## Comparing electron affinity, band gap and ionisation energy in films that contain hydrogen

The table below lists the electron affinity, band gap and ionisation energy of 7 films that contain hydrogen. All values were calculated with LDA in SIESTA. The atomic positions and cell shapes come from an earlier relaxation with PBEsol.

| crystal | crystal structure | film | electron affinity (eV) | band gap (eV) | ionisation energy (eV) |
|---|---|---|---|---|---|
| NaBH4(001) | P4_2/nmc | 8.7 Å | 0.871 | 5.96 | 6.828 |
| CsHF2(100) | I4/mcm | 15.3 Å | 1.174 | 6.39 | 7.569 |
| NaLi2H3(10-10) | P-3m1 | 13.1 Å | 1.394 | 2.66 | 4.056 |
| Mg3HF5(110) | – | 10 Å, H at the surface | 2.532 | 3.33 | 5.864 |
| K2PtH4(100) | I4/mmm | 11.4 Å | 2.542 | 2.38 | 4.919 |
| AlH3(100) | Pnnm | 8.1 Å | 3.201 | 2.26 | 5.462 |
| Ge3H(111) | – | 10 Å, H-capped, H at the surface | 4.069 | 0.47 | 4.541 |

Of all the crystals in the table, CsHF2(100) has the largest band gap, at 6.39 eV, and Ge3H(111) has the smallest band gap, at 0.47 eV. In this table, a larger band gap mostly comes with a smaller electron affinity. We should read this as a tendency, since not every pair of crystals follows it. One exception is given by CsHF2(100) and NaBH4(001), with values of band gap of 6.39 eV and 5.96 eV and values of electron affinity of 1.174 eV and 0.871 eV. Here the crystal with the larger band gap, CsHF2(100), has the larger electron affinity.